**Computed values of formation energy, mean nearest-neighbour distance and band gap across crystals that contain iodine**

Calculations with PBEsol in VASP 6.6.1 were carried out for 19 crystals that contain iodine. The table gives the resulting formation energy, mean nearest-neighbour distance and band gap.

| crystal | formation energy (eV/atom) | mean nearest-neighbour distance (Å) | band gap (eV) |
|---|---|---|---|
| Cs6I4O (R-3c) | -1.558 | 3.2224 | 2.07 |
| AgHgTeI (Pmma) | -0.238 | 2.7401 | 1.18 |
| CuAgI2 (P3m1) | -0.303 | 2.6288 | 1.04 |
| AuP2I (Pmma) | 0.041 | 2.4568 | 0.00 |
| Co2IN (P3m1) | 0.273 | 1.9800 | 0.00 |
| Hg2AsI (R3m) | -0.129 | 2.6752 | 0.00 |
| Li3IBr2 (I4/mmm) | -1.557 | 2.6730 | 4.32 |
| CuAgI2 (P-4m2) | -0.312 | 2.6366 | 1.02 |
| SrCaPI (Pmm2) | -1.145 | 2.8624 | 0.67 |
| InI (NiAs type) | -0.529 | 3.4155 | 0.44 |
| LiI (NiAs type) | -1.379 | 2.9475 | 4.34 |
| LiAlPI (P6_3mc) | -0.163 | 2.4167 | 0.00 |
| Ni3Sn2IN (R3m) | -0.010 | 2.0974 | 0.00 |
| Na2IN (P-6m2) | -0.620 | 2.5396 | 0.00 |
| BaZnAsI (Pmm2) | -0.762 | 2.8528 | 0.00 |
| AgI (wurtzite) | -0.354 | 2.7912 | 1.23 |
| Cu2IN (P-6m2) | 0.750 | 2.0707 | 0.00 |
| Gd2Bi4IClO8 (I4/mmm) | -2.063 | 2.4124 | 1.07 |
| Li4I2O (I4/mmm) | -1.592 | 2.2052 | 4.18 |

- Across the table, the band gap tends to decrease as the formation energy increases, though not in every case.
- Not every pair follows the trend, however. AgHgTeI has a higher formation energy than BaZnAsI, with -0.238 eV/atom compared with -0.762 eV/atom, but its band gap of 1.18 eV is larger than the 0.00 eV of BaZnAsI.
- Averaged over the 4 crystals that contain lithium, the band gap is 3.21 eV. For the others, the average is 0.58 eV.

Band gaps calculated with PBEsol are usually smaller than measured ones.